**Computed surface energy and work function for a set of films that contain barium**

Using the unnamed code at the PBE level, the surface energy and work function were computed for 11 films that contain barium, and the table below reports them.

| crystal | crystal structure | film | surface energy (J/m²) | work function (eV) |
|---|---|---|---|---|
| Ba2PdO3(100) | Immm | 7.7 Å | 0.8 | 2.0 |
| Ba2N(11-20) | R-3m | 10.1 Å | 0.3 | 2.1 |
| Ba3Al2Si2(010) | Immm | 5.1 Å | 0.6 | 2.2 |
| BaCu(10-10) | P6_3/mmc | 7.7 Å | 0.6 | 2.7 |
| BaMnCoGe2(010) | Fdd2 | 5.3 Å | 0.9 | 2.7 |
| BaCa5(100) | C2/m | 9.8 Å | 0.4 | 2.7 |
| Ba4CdHgSn2(10-10) | R-3m | 8.7 Å | 0.5 | 2.8 |
| BaSi2(11-20) | CdI2 type | 4.1 Å | 0.6 | 3.3 |
| BaSrSi4(110) | C222_1 | 6.7 Å | 0.8 | 3.3 |
| BaPd2BiSb(010) | Pmm2 | 17.1 Å | 0.6 | 3.7 |
| Ba2YCu3O6(101) | P4/mmm | 7.4 Å | 0.8 | 4.1 |

In this table, surface energy and work function show no clear relation to each other. The largest work function in this set belongs to Ba2YCu3O6(101) (4.1 eV), and the smallest work function belongs to Ba2PdO3(100) (2.0 eV).